The table below lists the volume per atom and density of 12 crystals of space group P2/m, calculated with MACE-MPA-0 in MACE 0.3.16. The mean atomic mass column is derived from the formula of each crystal, not calculated.

| crystal | volume per atom (Å³) | mean atomic mass (u) | density (g/cm³) |
|---|---|---|---|
| PtSnTe4 | 28.295 | 137 | 8.062 |
| TiTaMo2 | 16.392 | 105 | 10.655 |
| Zr2HfN3 | 12.047 | 67 | 9.257 |
| CoNiCu2 | 11.412 | 61 | 8.902 |
| ScInSeS2 | 23.405 | 61 | 4.298 |
| HfSn3O8 | 12.594 | 55 | 7.280 |
| Y4AsClO4 | 17.622 | 53 | 4.994 |
| Al6CoCu4Ru | 13.793 | 48 | 5.780 |
| TiNb3O8 | 11.880 | 38 | 5.295 |
| ZrSi2GeO8 | 9.646 | 29 | 4.992 |
| Sc5AlN6 | 11.024 | 28 | 4.215 |
| MnFeB8 | 7.110 | 20 | 4.607 |

The mean atomic mass and the volume per atom tend to rise together: where the mean atomic mass is higher, the volume per atom is usually larger too. An exception: Zr2HfN3 has a higher mean atomic mass than Y4AsClO4 (67 u and 53 u), but the volume per atom of Zr2HfN3, 12.047 Å³, is smaller than that of Y4AsClO4, 17.622 Å³. The largest volume per atom in the table belongs to PtSnTe4, with 28.295 Å³. The smallest belongs to MnFeB8, with 7.110 Å³.